Density of states near the Fermi level and Fermi velocity in crystals that contain tungsten

The table lists the density of states near the Fermi level and Fermi velocity of 10 crystals that contain tungsten, calculated with PW91 in GPAW. All structures were taken from an earlier relaxation with PBEsol. The mean atomic masses were not computed but derived from the formulas.

| crystal | structure | mean atomic mass (u) | DOS within 0.2 eV of the Fermi level (states/eV per atom) | mean Fermi velocity (×10⁵ m/s) |
|---|---|---|---|---|
| TiWC2 | Pmm2 | 63.9 | 0.82 | 2.66 |
| ZrWC2 | P-6m2 | 74.8 | 0.64 | 3.05 |
| WMoC2 | Pmm2 | 76.0 | 0.19 | 4.99 |
| WMoN2 | P-3m1 | 77.0 | 0.44 | 7.36 |
| Ti2W | I4/mmm | 93.2 | 1.71 | 2.74 |
| HfWCN | P3m1 | 97.1 | 0.36 | 3.62 |
| TaFe2W | Heusler | 119.1 | 0.88 | 3.09 |
| MnW | CsCl type | 119.4 | 1.50 | 2.94 |
| WMo2 | I4/mmm | 125.2 | 0.57 | 7.17 |
| CoIrRuW | Pmmm | 134.0 | 0.52 | 4.72 |

WMoN2 has the highest Fermi velocity in the table (7.36 ×10⁵ m/s), and TiWC2 has the lowest Fermi velocity (2.66 ×10⁵ m/s). For most crystals, the higher the Fermi velocity, the lower the density of states near the Fermi level. The trend does not always hold. WMo2 has a higher Fermi velocity than HfWCN (7.17 ×10⁵ m/s against 3.62 ×10⁵ m/s), yet its density of states near the Fermi level is higher: 0.57 states/eV per atom compared with 0.36 states/eV per atom. Splitting the table by whether the crystals contain molybdenum gives a mean Fermi velocity of 6.51 ×10⁵ m/s for those 3 and 3.26 ×10⁵ m/s for the others.